Using Quantum ESPRESSO with r2SCAN, we computed minimum direct gaps for 10 crystals that contain sulfur. The values follow. The column of mean atomic mass needs no calculation, since the formula fixes it.

```
crystal      structure  mean atomic mass (u)  minimum direct gap (eV)
BeS           P4_2/mnm                  20.5                     4.41
PtS           P4_2/mmc                 113.6                     0.74
BaS          rock salt                  84.7                     2.71
SrS          rock salt                  59.8                     3.44
CaS          rock salt                  36.1                     3.72
Zn2CdHgS4           Cm                  71.5                     1.17
ZnS        zinc blende                  48.7                     2.66
KNbS3              R3m                  45.6                     1.59
CdS        zinc blende                  72.2                     1.39
MgS          rock salt                  28.2                     4.59
```

Where the minimum direct gap is larger, the mean atomic mass is usually lower. An exception: BaS has the larger minimum direct gap (2.71 eV against 1.17 eV for Zn2CdHgS4) but a higher mean atomic mass (84.7 u against 71.5 u). MgS shows the largest minimum direct gap here (4.59 eV), while PtS shows the smallest (0.74 eV).